# Computed density of states near the Fermi level and work function for films that contain copper

This table gathers 11 films that contain copper and gives the density of states near the Fermi level and work function of each, as LDA predicts them in VASP. We take the structures as relaxed with r2SCAN and do not relax them again.

```
crystal         crystal structure    film  DOS within 0.2 eV of the Fermi level (states/eV per atom)  work function (eV)
AlCuAg(100)                  I4mm   7.8 Å                                                       0.30                 4.4
Al2Cu(101)                 I4/mcm   7.5 Å                                                       0.33                 4.7
Al3NiCuPt(110)               P4mm   8.4 Å                                                       0.34                 4.9
AlCu3(100)                   Pmmn   4.2 Å                                                       0.42                 4.9
Al4CuRu(100)                 I422  11.9 Å                                                       0.47                 4.4
ThCu2Si2(100)              I4/mmm   8.2 Å                                                       0.51                 4.3
CuAuSn2(11-20)               P312   7.3 Å                                                       0.53                 4.5
TaAlCu2(110)               P4/mmm  10.1 Å                                                       0.63                 4.6
Ni2Cu5(001)                  C2/m  14.9 Å                                                       0.63                 5.0
TiAlCoCu(110)                Pmm2   8.7 Å                                                       1.01                 4.6
CeCu2Si2(100)              I4/mmm   6.0 Å                                                       2.77                 4.2
```

This set of crystals reveals no clear connection between the density of states near the Fermi level and the work function. The density of states near the Fermi level ranges from 0.30 states/eV per atom for AlCuAg(100) up to 2.77 states/eV per atom for CeCu2Si2(100).